## Crystals of space group P4mm: density and mean nearest-neighbour distance

The table below gives the density and mean nearest-neighbour distance of 11 crystals of space group P4mm, calculated with SevenNet-l3i5 in SevenNet 0.13.0. Calculations of this kind do not show whether all of these crystals can be made, and some exist only on paper.

```
crystal        density (g/cm³)  mean nearest-neighbour distance (Å)
ScAl2GaN4                 4.84                                2.012
CoAu2Sn                  13.83                                2.735
YbZrWO6                   7.11                                2.011
YbWSnO6                   7.62                                2.003
TiVMnCo                   7.06                                2.502
BaSrZrHfO6                6.63                                2.257
BaCaNb2O6                 5.47                                2.181
PbTiO3                    7.12                                1.994
BaSnS3                    4.16                                2.627
Sc2TaNbFe2Ru2             9.05                                2.673
PbZrO3                    7.57                                2.155
```

Within this set, knowing the density of a crystal says little about its mean nearest-neighbour distance.